**Values of change in volume per atom and distance to the site's neighbours calculated for point defects in crystals that contain niobium**

The change in volume per atom and distance to the site's neighbours reported here for 11 point defects in crystals that contain niobium are calculated values. They were obtained with SevenNet 0.13.0, using SevenNet-l3i5.

```json
[
  {"crystal": "NbAl6W", "crystal structure": "Cmmm", "defect": "Sn-doped, cell of 32 atoms", "change in volume (%)": 1.57, "mean distance to neighbours (Å)": 2.8739},
  {"crystal": "TiNb2Mo5", "crystal structure": "Cm", "defect": "5% Ta, −2.4% biaxial strain in the (001) plane", "change in volume (%)": 0.38, "mean distance to neighbours (Å)": 2.9640},
  {"crystal": "NbVO5", "crystal structure": "Cc", "defect": "N-doped, cell of 28 atoms", "change in volume (%)": 0.53, "mean distance to neighbours (Å)": 1.8705},
  {"crystal": "Ta2Nb2C3", "crystal structure": "R3m", "defect": "Zr-doped, cell of 28 atoms", "change in volume (%)": 1.34, "mean distance to neighbours (Å)": 2.2658},
  {"crystal": "TaNbAl6", "crystal structure": "C2/m", "defect": "Zn-doped, cell of 24 atoms", "change in volume (%)": -0.21, "mean distance to neighbours (Å)": 2.8312},
  {"crystal": "Nb2CN", "crystal structure": "Amm2", "defect": "B-doped, cell of 24 atoms", "change in volume (%)": 0.81, "mean distance to neighbours (Å)": 2.2700},
  {"crystal": "Nb2VN3", "crystal structure": "P-6m2", "defect": "8.33% Ta", "change in volume (%)": -0.10, "mean distance to neighbours (Å)": 2.2101},
  {"crystal": "Nb2N", "crystal structure": "P-31m", "defect": "F-doped, cell of 27 atoms", "change in volume (%)": 0.80, "mean distance to neighbours (Å)": 2.2776},
  {"crystal": "NbN", "crystal structure": "NiAs type", "defect": "Cl-doped, cell of 36 atoms", "change in volume (%)": 2.29, "mean distance to neighbours (Å)": 2.4234},
  {"crystal": "NbO", "crystal structure": "Pm-3m", "defect": "S-doped, cell of 24 atoms", "change in volume (%)": 2.75, "mean distance to neighbours (Å)": 2.2504},
  {"crystal": "NbCu2", "crystal structure": "cubic Laves", "defect": "Ni-doped, cell of 24 atoms", "change in volume (%)": -0.17, "mean distance to neighbours (Å)": 2.4242}
]
```

With 2.75 %, S-doped NbO has the largest change in volume per atom of all crystals in the table, whereas the change in volume per atom of Zn-doped TaNbAl6 is smallest, at -0.21 %. No clear relation between the distance to the site's neighbours and the change in volume per atom is apparent in this table. The distance to the site's neighbours of Cl-doped NbN is 2.4234 Å, close to the 2.4242 Å of Ni-doped NbCu2, whereas the change in volume per atom is 2.29 % for Cl-doped NbN and -0.17 % for Ni-doped NbCu2.